I ran PBEsol calculations in Quantum ESPRESSO for 15 crystals of space group C222 that contain oxygen, and the table collects the resulting lattice parameter a and band gap.

| crystal | a (Å) | band gap (eV) |
|---|---|---|
| ZrHfV2O8 | 5.422 | 0.0 |
| La4Te2SO3 | 5.957 | 1.9 |
| ZrTi3O8 | 5.404 | 2.3 |
| HfTi3O8 | 5.400 | 2.3 |
| Sc2TaNbO8 | 5.539 | 2.4 |
| LaScTa2O8 | 5.558 | 2.5 |
| ZrHf2TiO8 | 5.562 | 3.0 |
| Hf3TiO8 | 5.530 | 3.1 |
| Si2SnO6 | 5.207 | 3.3 |
| HfSi2GeO8 | 5.178 | 3.5 |
| Ti4GeSnO12 | 5.694 | 3.5 |
| ZrHfSi2O8 | 5.243 | 3.7 |
| Ti2GeO6 | 5.648 | 3.8 |
| ZrGe2O6 | 5.452 | 4.2 |
| Hf2GeO6 | 6.017 | 4.4 |

The largest lattice parameter a in the table belongs to Hf2GeO6 (6.017 Å), and the smallest to HfSi2GeO8 (5.178 Å). For these crystals, knowing the lattice parameter a does not help much in guessing the band gap. ZrHfV2O8 and ZrTi3O8 almost match in lattice parameter a (5.422 Å, 5.404 Å), and still the band gap separates them clearly (0.0 eV, 2.3 eV).